Here we summarize SevenNet-l3i5+D3(BJ) calculations in SevenNet 0.13.0 of the volume per atom, elastic constant C44 and Young's modulus for 9 crystals of space group R-3m.

| crystal | volume per atom (Å³) | C44 (GPa) | Young's modulus (GPa) |
|---|---|---|---|
| Bi8Se9 | 28.9 | 21.00 | 39.72 |
| Cs2CdS2O6 | 18.0 | 15.40 | 41.80 |
| Sb2Te3 | 31.4 | 26.03 | 44.34 |
| In2S3 | 22.1 | 9.67 | 46.64 |
| Sb2Se3 | 25.9 | 31.30 | 54.26 |
| Sb2S3 | 23.0 | 32.52 | 56.57 |
| LiAsO2 | 10.3 | 53.35 | 120.43 |
| Zn2AlIn3O8 | 12.2 | 59.76 | 167.85 |
| Si5PbN8 | 9.4 | 164.75 | 398.41 |

In this table, Si5PbN8 has the highest elastic constant C44, at 164.75 GPa, and In2S3 the lowest, at 9.67 GPa. Crystals with a higher Young's modulus mostly have a higher elastic constant C44 as well, though the trend is not strict. The trend does not hold for In2S3 and Bi8Se9. With 46.64 GPa against 39.72 GPa, In2S3 has the higher Young's modulus, and still its elastic constant C44, at 9.67 GPa, is lower than that of Bi8Se9, at 21.00 GPa. Along Sb2S3 32.52 GPa, Sb2Se3 31.30 GPa, Sb2Te3 26.03 GPa, where one element moves down its group and the rest stays the same, the elastic constant C44 goes down at every step.